This memo collects calculated mean nearest-neighbour distance and Fermi velocity for 15 crystals of space group I4/mmm. The calculations were run with optB88-vdW in VASP 6.6.1. The mean atomic mass column follows from the chemical formula and does not depend on the calculations.

```
crystal	mean nearest-neighbour distance (Å)	mean atomic mass (u)	mean Fermi velocity (×10⁵ m/s)
Au	2.89	197	13.71
Cu2Pd	2.53	78	8.74
PdBi2	3.00	175	8.43
Cu2Pt	2.55	107	7.87
W2Mo	2.75	155	7.19
Hf2Ag	3.01	155	4.64
NiCu2	2.51	62	4.46
AlNi2	2.45	48	3.91
Co	2.43	59	3.43
Pt2Rh	2.75	164	3.43
AuPt2	2.81	196	3.37
PdPt2	2.79	166	3.19
Ni	2.43	59	3.18
Ti2Ag	2.82	68	3.05
Cr2Al	2.45	44	2.76
```

AuPt2 and Ti2Ag have nearly the same mean nearest-neighbour distance (2.81 Å and 2.82 Å), yet their values of mean atomic mass differ clearly: 196 u and 68 u. The mean nearest-neighbour distance and the mean atomic mass mostly move in the same direction. A crystal with a larger mean nearest-neighbour distance usually also has a higher mean atomic mass. Compare Hf2Ag and AuPt2: the mean nearest-neighbour distance is larger for Hf2Ag (3.01 Å as opposed to 2.81 Å), yet the mean atomic mass of Hf2Ag is lower, at 155 u against 196 u. Ti2Ag and W2Mo likewise go against the tendency. With a mean nearest-neighbour distance of 2.82 Å, Ti2Ag is above W2Mo at 2.75 Å. Even so, the mean atomic mass of Ti2Ag is lower: 68 u against 155 u.